### Point defects in crystals that contain molybdenum, defect formation energy, maximum shift of a host atom and gap between filled and empty levels

The table holds 10 point defects in crystals that contain molybdenum with their defect formation energy, maximum shift of a host atom and gap between filled and empty levels, all calculated with rev-vdW-DF2 using VASP.

| crystal | crystal structure | defect | defect formation energy (eV) | max. shift of a host atom (Å) | gap between filled and empty levels (eV) |
|---|---|---|---|---|---|
| W3MoTe4S4 | P3m1 | Te vacancy (site 2 of 4), cell of 35 atoms | 1.70 | 0.222 | 0.022 |
| Mo4Te6SeS | Pm | Te vacancy (site 4 of 6), cell of 23 atoms | 2.54 | 0.131 | 0.190 |
| WMo3Te8 | P-6m2 | Mo-on-Te antisite (site 3 of 4), cell of 36 atoms | 4.04 | 0.171 | 0.000 |
| MoSeS | P-6m2 | S vacancy, cell of 23 atoms | 3.46 | 0.049 | 0.072 |
| WMoTe2S2 | P-6m2 | S-on-W antisite, cell of 24 atoms | 4.39 | 0.099 | 0.000 |
| WMoTe4 | P-3m1 | Te interstitial, cell of 37 atoms | 1.97 | 1.900 | 0.395 |
| WMoTe2Se2 | P-6m2 | W-on-Mo antisite, cell of 24 atoms | 0.61 | 0.005 | 0.759 |
| Mo4Te7Se | Pm | Mo vacancy (site 1 of 4), cell of 23 atoms | 2.93 | 0.429 | 0.000 |
| Mo2TeSeS2 | P3m1 | Mo-on-Se antisite, cell of 24 atoms | 4.94 | 0.060 | 0.000 |
| Mo4Te2SeS5 | P3m1 | Te interstitial, cell of 37 atoms | 2.36 | 1.479 | 0.000 |

Averaged over the 6 crystals that contain sulfur, the gap between filled and empty levels is 0.047 eV. For the rest it is 0.288 eV. I see a tendency for the gap between filled and empty levels to be smaller where the defect formation energy is higher. One exception is the S vacancy in MoSeS: its defect formation energy is higher than that of the Te interstitial in Mo4Te2SeS5 (3.46 eV against 2.36 eV), yet its gap between filled and empty levels is larger (0.072 eV against 0.000 eV). I treat the defects as neutral and take the pure elements as the reservoir for added or removed atoms.